### Minimum optical phonon frequency and effective electron mass of crystals of space group P-3m1 that contain fluorine

For 7 crystals of space group P-3m1 that contain fluorine, the minimum optical phonon frequency and effective electron mass given below were obtained from PBEsol calculations performed in Quantum ESPRESSO 7.5.

| crystal | min. optical phonon at Γ (cm⁻¹) | electron mass (mₑ) |
|---|---|---|
| Ba2CaF6 | 60.91 | 0.500 |
| ZnCd2F6 | 43.59 | 0.373 |
| SrCa2F6 | 96.00 | 0.535 |
| Cd2HgF6 | 59.29 | 0.369 |
| BaCa2F6 | 80.71 | 0.520 |
| MgCd2F6 | 80.66 | 0.447 |
| Ag2PtF6 | -105.98 | 1.153 |

In this set, effective electron mass and minimum optical phonon frequency do not appear to be related in any clear way.

Imaginary phonon frequencies are listed in the table as negative values. Each such entry indicates that the structure is not stable in this form.